Crystals of space group Pm that contain phosphorus: formation energy and net spin moment per atom outside the frozen 4f shells

For 7 crystals of space group Pm that contain phosphorus we calculated formation energy and net spin moment per atom outside the frozen 4f shells with PBE, using VASP, and collected the results in the table.

```
crystal      formation energy (eV/atom)  net moment per atom, without frozen 4f (μB)
Pr2Mn9Co3P7                      -0.682                                         0.20
Er2V3Cu9P7                       -0.494                                         0.06
Nd2Cr12AsP6                      -0.478                                         0.04
Tb2Mn3Cu9P7                      -0.453                                         0.21
Nd2Mn3Cu9P7                      -0.450                                         0.21
Pr2Mn3Cu9P7                      -0.446                                         0.21
Tm2Mn3Cu9P7                      -0.438                                         0.21
```

Tm2Mn3Cu9P7 tops the table in formation energy with -0.438 eV/atom, while Pr2Mn9Co3P7 comes last with -0.682 eV/atom. Crystals with a larger net spin moment per atom outside the frozen 4f shells mostly have a higher formation energy as well. Pr2Mn9Co3P7 and Nd2Cr12AsP6 go against this. The net spin moment per atom outside the frozen 4f shells is 0.20 μB for Pr2Mn9Co3P7 and 0.04 μB for Nd2Cr12AsP6, while the formation energy is -0.682 eV/atom for Pr2Mn9Co3P7 and -0.478 eV/atom for Nd2Cr12AsP6, so Pr2Mn9Co3P7 has the lower formation energy despite its larger net spin moment per atom outside the frozen 4f shells.